The table below holds the mean nearest-neighbour distance and maximum atomic spin moment for 9 films with (110) faces. All values are computed with PBE in VASP 6.6.1.

```
crystal,crystal structure,film,mean nearest-neighbour distance (Å),max. spin moment of an atom (μB)
MnCo2Pd(110),P4mm,3.9 Å,2.41,3.825
BeFeNi2(110),P4/mmm,5.4 Å,2.29,3.026
FeCo4(110),I4/mmm,7.1 Å,2.44,2.901
Fe2CoNi(110),P4/mmm,5.4 Å,2.46,2.886
VCrO4(110),I4_1md,6.8 Å,1.81,2.575
Co2Ni5(110),–,"9 Å, Co at the surface",2.41,1.914
Co(110),fcc,7.5 Å,2.38,1.835
AlCoCu(110),half-Heusler,3.9 Å,2.39,1.102
ScHfCo2(110),Heusler,8.9 Å,2.59,0.292
```

In this table MnCo2Pd(110) reaches the largest maximum atomic spin moment, 3.825 μB, while ScHfCo2(110) has the smallest maximum atomic spin moment, 0.292 μB. The maximum atomic spin moment and the mean nearest-neighbour distance do not follow each other in any clear way here. For the 3 crystals that contain iron, the maximum atomic spin moment averages 2.938 μB, against 1.924 μB for the remaining ones.